**Mean nearest-neighbour distance, density and band gap in crystals that contain zinc, calculated values**

Below are 17 crystals that contain zinc. The columns give their mean nearest-neighbour distance, density and band gap. These values come from PBEsol calculations in VASP 6.6.1. The column for mean atomic mass needs no calculation. It follows directly from the formula.

```
crystal,structure,mean nearest-neighbour distance (Å),density (g/cm³),mean atomic mass (u),band gap (eV)
Zn2SnTeSe2,Imm2,2.730,6.652,89.17,0.000
MgZnCd4Te6,Cm,2.727,5.482,108.74,0.945
Zn3Ag3GeSn,Pm,2.719,8.574,88.89,0.000
ZnNiAuPd,P4_222,2.594,12.929,106.87,0.000
ZnCd3TeSe3,Amm2,2.563,5.664,95.89,0.523
ZnCd2HgSe3S,Pm,2.489,6.077,94.97,0.190
Zn2CdHg5Se4S4,Amm2,2.475,6.919,105.64,0.000
ZnHg2SeS2,I-4m2,2.468,6.946,101.61,0.000
Mg2Zn4Te3S3,Cm,2.435,4.411,65.76,0.663
ZnGaAsS,R3m,2.368,4.775,60.52,0.889
Zn3SeS2,Cm,2.338,4.631,56.54,1.677
Rb2CaZnF6,P4/mmm,2.252,4.112,39.04,4.675
ZnCuO2,P4/mmm,2.108,7.076,40.23,0.000
Zn2SnF6,P-62m,2.090,4.833,40.38,2.615
ZnCdWMoO8,P2,1.885,6.922,48.80,2.473
ZnGeN2,P3m1,1.873,5.984,41.51,0.000
ZnCu2O4,I4_1/amd,1.855,5.586,36.64,0.287
```

ZnHg2SeS2 and ZnCdWMoO8 have nearly the same density, 6.946 g/cm³ and 6.922 g/cm³. Their band gap differs clearly, 0.000 eV against 2.473 eV. Crystals with a higher density mostly have a smaller band gap. This is a tendency, not a strict rule. ZnCdWMoO8 and ZnCu2O4 go against this tendency. ZnCdWMoO8 has the higher density, 6.922 g/cm³ against 5.586 g/cm³. Yet its band gap is larger, 2.473 eV against 0.287 eV.

The band gaps here come from PBEsol. Such band gaps are usually smaller than measured ones.